Below are 16 films that contain lutetium. Their minimum direct gap and ionisation energy come from calculations with PBEsol in VASP.

```
crystal,crystal structure,film,minimum direct gap (eV),ionisation energy (eV)
LuYSc3N5(100),–,"10 Å, Lu at the surface",0.312,3.4
LuScNi2Sb2(11-20),R3m,4.3 Å,0.304,3.7
LuAuSn(110),half-Heusler,4.6 Å,0.327,3.9
LaLuY2O6(010),Cm,5.5 Å,2.484,4.0
Ba3Lu2O6(101),I4/mmm,4.2 Å,2.729,4.1
Lu2BiP(11-20),R-3m,4.0 Å,0.913,4.5
Lu2Tl5Bi3Te10(11-20),–,"11 Å, Lu at the surface",0.742,4.5
LuYO3(11-20),P3m1,7.2 Å,2.963,4.5
LuCuS2(11-20),P3m1,5.7 Å,1.453,4.7
LaLuO3(001),Pnma,8.7 Å,3.260,5.2
Lu2O3(0001),P-3m1,5.7 Å,3.538,6.4
LuOF(0001),R-3m,18.6 Å,4.807,6.5
Lu2Si2O7(110),C2/m,15.9 Å,4.063,6.6
LuPO4(110),I4_1/amd,9.6 Å,4.702,7.6
LuVO4(110),I4_1/amd,9.9 Å,2.673,7.7
LuF3(0001),P-3c1,6.8 Å,6.864,8.9
```

LuF3(0001) has the highest ionisation energy in the table, at 8.9 eV. LuYSc3N5(100) has the lowest ionisation energy, at 3.4 eV. There is a trend in the table. Crystals with a larger minimum direct gap tend to have a higher ionisation energy. Lu2O3(0001) and LuVO4(110) go against this trend. The minimum direct gap of Lu2O3(0001) is larger (3.538 eV against 2.673 eV). But its ionisation energy is lower (6.4 eV against 7.7 eV).